Crystals that contain cobalt: computed maximum zone-centre phonon frequency without LO shift, maximum atomic spin moment and minimum optical phonon frequency

Calculations with LDA in the unnamed plane-wave code were carried out for 10 crystals that contain cobalt, and the resulting maximum zone-centre phonon frequency without LO shift, maximum atomic spin moment and minimum optical phonon frequency are collected in the table.

| crystal | structure | max. phonon at Γ, no LO shift (cm⁻¹) | max. spin moment of an atom (μB) | min. optical phonon at Γ (cm⁻¹) |
|---|---|---|---|---|
| Sc2GaCo | P4/mmm | 275.60 | 0.00 | 130.89 |
| Co2W | CdI2 type | 247.92 | 0.17 | 62.75 |
| V4Co7Ge6 | Im-3m | 352.08 | 0.73 | 20.19 |
| AlCo2Mo | Heusler | 336.19 | 0.81 | 165.75 |
| La2CoRuO6 | Fm-3m | 674.47 | 1.48 | -202.73 |
| CoPt7 | Fm-3m | 217.32 | 2.04 | 77.55 |
| FeCo2Pt | C2/m | 270.55 | 2.38 | 115.94 |
| FeCo2Ni | P4/mmm | 295.72 | 2.39 | 203.88 |
| La2MnCoO6 | Fm-3m | 698.97 | 2.49 | -141.06 |
| Mn4Co3Ni | P4/mmm | 319.56 | 2.94 | 113.60 |

Of all entries, Mn4Co3Ni has the largest maximum atomic spin moment, at 2.94 μB, while Sc2GaCo has the smallest maximum atomic spin moment, at 0.00 μB. The values of maximum atomic spin moment show no clear dependence on maximum zone-centre phonon frequency without LO shift here. Sc2GaCo and FeCo2Pt have almost the same maximum zone-centre phonon frequency without LO shift (275.60 cm⁻¹ and 270.55 cm⁻¹), but clearly differ in maximum atomic spin moment (0.00 μB and 2.38 μB).

For the phonon frequencies in the table, the convention is followed that imaginary values are given as negative. An imaginary frequency shows that this form of the structure is not stable.